### Calculated density, formation energy and mean nearest-neighbour distance of crystals that contain nitrogen

Below are 12 crystals that contain nitrogen with their density, formation energy and mean nearest-neighbour distance. All values were calculated with rev-vdW-DF2 using CP2K 2026.2.

| crystal | density (g/cm³) | formation energy (eV/atom) | mean nearest-neighbour distance (Å) |
|---|---|---|---|
| Ta2WCN2 (Amm2) | 14.354 | −0.967 | 2.060 |
| Zr2N (rutile) | 6.698 | −1.405 | 2.269 |
| YAl2Ga2InN6 (P1) | 5.185 | −1.015 | 1.962 |
| TaNbN2 (P-3m1) | 11.558 | −1.192 | 2.220 |
| TaRuN2 (P-6m2) | 12.161 | −0.329 | 2.174 |
| TaWN2 (P-6) | 14.717 | −0.884 | 2.052 |
| Zr2SiN3 (P-3m1) | 6.560 | −1.254 | 2.105 |
| ScGaN2 (P3m1) | 4.520 | −1.133 | 2.008 |
| HfGe5N8 (I-4) | 6.289 | −0.296 | 1.882 |
| Zr2WMoN4 (Cm) | 9.602 | −1.094 | 2.201 |
| TiTa2CN2 (Amm2) | 10.939 | −1.127 | 2.078 |
| La2BiN (P4/nmm) | 7.404 | −1.313 | 2.647 |

At −0.296 eV/atom, the formation energy of HfGe5N8 is the highest formation energy here. The lowest formation energy is that of Zr2N, at −1.405 eV/atom. There is a general tendency here: the formation energy is mostly lower where the mean nearest-neighbour distance is larger.

TaRuN2 doesn't follow this tendency: its mean nearest-neighbour distance is larger than that of ScGaN2 (2.174 Å against 2.008 Å), yet its formation energy is higher (−0.329 eV/atom against −1.133 eV/atom). TaRuN2 and Zr2WMoN4 have nearly the same mean nearest-neighbour distance (2.174 Å and 2.201 Å), but clearly different values of formation energy: −0.329 eV/atom and −1.094 eV/atom.